## Point defects in crystals that contain strontium: calculated change in volume per atom and distance to the site's neighbours

This table gathers calculated values of change in volume per atom and distance to the site's neighbours for 12 point defects in crystals that contain strontium. The calculations used PBE and were run in VASP.

| crystal | crystal structure | defect | change in volume (%) | mean distance to neighbours (Å) |
|---|---|---|---|---|
| Sr2H3I | P-3m1 | S-doped, cell of 24 atoms | -4.410 | 3.71 |
| Sr2Zn5Ag5 | P6mm | 20% Pd | -1.657 | 2.75 |
| Sr2Hf7O16 | R-3 | Nb-doped, cell of 25 atoms | -0.619 | 2.07 |
| Ba3Sr3Pb2O2 | P-4m2 | 8.33% Ca | -0.551 | 2.50 |
| SrAg5 | P6/mmm | 16.7% K | 0.091 | 3.59 |
| Sr3HfTi2O9 | P4/mmm | La-doped, cell of 30 atoms | 0.197 | 2.78 |
| SrTi3Pb2O9 | P4mm | 16.7% V | 0.489 | 1.90 |
| SrSi2 | P4_332 | Al-doped, cell of 24 atoms | 0.898 | 2.47 |
| BaSrAl8 | C2/m | In-doped, cell of 30 atoms | 1.348 | 2.82 |
| SrZn2As2 | P-3m1 | Te-doped, cell of 30 atoms | 2.844 | 2.87 |
| Sr2InPd2 | C2/c | 25% Ag | 2.852 | 2.89 |
| SrRuO3 | Imma | 16.7% Cl | 11.946 | 2.40 |

In this set, the distance to the site's neighbours spans 1.90 Å (SrTi3Pb2O9 with 16.7% V) to 3.71 Å (S-doped Sr2H3I). Here the change in volume per atom and the distance to the site's neighbours appear largely unrelated.